**Calculated Fermi velocity, elastic constant C44 and Debye temperature of crystals that contain aluminium**

The Fermi velocity, elastic constant C44 and Debye temperature of 10 crystals that contain aluminium were computed with r2SCAN. The unnamed code was used for all runs, and the table shows the results.

\begin{tabular}{lrrr}
\hline
crystal & mean Fermi velocity (×10⁵ m/s) & C44 (GPa) & elastic Debye temperature (K) \\
\hline
Al2CoPt (Heusler) & 9.9 & 120.52 & 432.83 \\
LiAl2Rh (Heusler) & 8.6 & 106.76 & 503.72 \\
AlCuPt2 (P3m1) & 6.6 & 53.56 & 313.98 \\
AlCuRh (half-Heusler) & 6.1 & 4.05 & 118.23 \\
AlFeCo2 (Heusler) & 6.0 & 163.02 & 593.01 \\
AlRh (P3m1) & 5.1 & 42.27 & 414.90 \\
TiAlC2 (P4/mmm) & 4.4 & 103.01 & 829.04 \\
TiTaAlRh (P4mm) & 3.0 & 110.23 & 398.93 \\
Cr2Al (I4/mmm) & 3.0 & 108.19 & 633.17 \\
AlCuRu2 (I-4m2) & 2.7 & 112.61 & 384.83 \\
\hline
\end{tabular}

Here the elastic constant C44 and the Fermi velocity seem unrelated. Neither tracks the other in a clear way. The Fermi velocity ranges from 2.7 ×10⁵ m/s for AlCuRu2 to 9.9 ×10⁵ m/s for Al2CoPt. The elastic constant C44 of LiAl2Rh is 106.76 GPa, close to the 108.19 GPa of Cr2Al. The Fermi velocity, however, is 8.6 ×10⁵ m/s for LiAl2Rh and 3.0 ×10⁵ m/s for Cr2Al.